# Point defects in crystals that contain indium, calculated defect formation energy and outward shift of the neighbours

Entries: 17 point defects in crystals that contain indium. For each, defect formation energy and outward shift of the neighbours as calculated with PBEsol (VASP 6.6.1).

```
crystal     crystal structure                                                      defect  defect formation energy (eV)  mean outward shift of neighbours (Å)
GaInN2                   P3m1                          N-on-Ga antisite, cell of 36 atoms                          6.09                                  0.11
In3AsP2                 I-4m2                  In vacancy (next to 4 P), cell of 29 atoms                          4.14                                 -0.23
AlGaInP3                 Imm2                                In vacancy, cell of 29 atoms                          3.86                                 -0.35
Ti2InC               P6_3/mmc                                 C vacancy, cell of 31 atoms                          3.39                                  0.07
In2Ge2O7                Fd-3m                         In-on-Ge antisite, cell of 44 atoms                          3.18                                  0.20
Ga2InAsP2                  Cm                                As vacancy, cell of 35 atoms                          3.09                                 -0.18
InCuSe2                 P-4m2                                In vacancy, cell of 31 atoms                          2.44                                 -0.20
In7Pt3                  Im-3m                  In vacancy (7-fold site), cell of 39 atoms                          1.75                                 -0.09
AlGaInAs3                P3m1                         As-on-In antisite, cell of 24 atoms                          1.42                                  0.01
Ga2InBiP2                P3m1  Bi-on-Ga antisite (next to 3 Bi and 1 P), cell of 24 atoms                          1.13                                  0.28
Al6InP7                   R3m           In-on-Al antisite (site 4 of 6), cell of 42 atoms                          0.77                                  0.14
In3Bi2Sb                 P3m1                         Bi-on-Sb antisite, cell of 24 atoms                          0.24                                  0.05
AlIn3SbN3                Pmm2                         Al-on-Sb antisite, cell of 32 atoms                          0.17                                 -0.08
In4SbAsP2                  Pm                          P-on-As antisite, cell of 32 atoms                          0.02                                 -0.06
In2SeS                 Pmn2_1                          S-on-Se antisite, cell of 32 atoms                         -0.12                                 -0.07
Al2In2AsP3                 Pm  Al-on-In antisite (next to 1 As and 3 P), cell of 32 atoms                         -0.76                                 -0.14
ScAlGaInO6                 R3                         Al-on-Ga antisite, cell of 40 atoms                         -2.83                                 -0.06
```

Of all entries, the Bi-on-Ga antisite in Ga2InBiP2 has the largest outward shift of the neighbours and the In vacancy in AlGaInP3 the smallest (0.28 Å and -0.35 Å). No clear relation between outward shift of the neighbours and defect formation energy in this table. Defect energies: neutral defects, atoms exchanged with the pure elements.